Results for crystals of two elements: density and mean nearest-neighbour distance

I ran LAK calculations in VASP 6.6.1 for 11 crystals of two elements, and the table gives their density and mean nearest-neighbour distance. The mean atomic mass column is derived from the formulas, not from the calculations.

| crystal | density (g/cm³) | mean atomic mass (u) | mean nearest-neighbour distance (Å) |
|---|---|---|---|
| PbBr2 (P4_2/mnm) | 5.05 | 122 | 3.07 |
| GeTe (zinc blende) | 4.20 | 100 | 2.95 |
| KSb2 (cubic Laves) | 4.62 | 94 | 3.49 |
| Ge3Sn (Fm-3m) | 6.39 | 84 | 3.05 |
| ZrCu (CsCl type) | 7.06 | 77 | 2.87 |
| La2O3 (Pbcn) | 6.10 | 65 | 2.40 |
| Ni5Ge3 (C2/c) | 8.35 | 64 | 2.39 |
| YAl2 (cubic Laves) | 3.87 | 48 | 2.95 |
| CaCl2 (Pnnm) | 2.23 | 37 | 2.73 |
| CaSi2 (CdI2 type) | 2.46 | 32 | 2.61 |
| ScB12 (Fm-3m) | 2.84 | 13 | 1.78 |

- Of the crystals in the table, KSb2 has the largest mean nearest-neighbour distance, at 3.49 Å, and ScB12 has the smallest mean nearest-neighbour distance, at 1.78 Å.
- Where the mean nearest-neighbour distance is larger, the mean atomic mass is mostly higher too.
- YAl2 does not follow this: its mean nearest-neighbour distance is larger than that of La2O3 (2.95 Å against 2.40 Å), yet its mean atomic mass is lower (48 u against 65 u).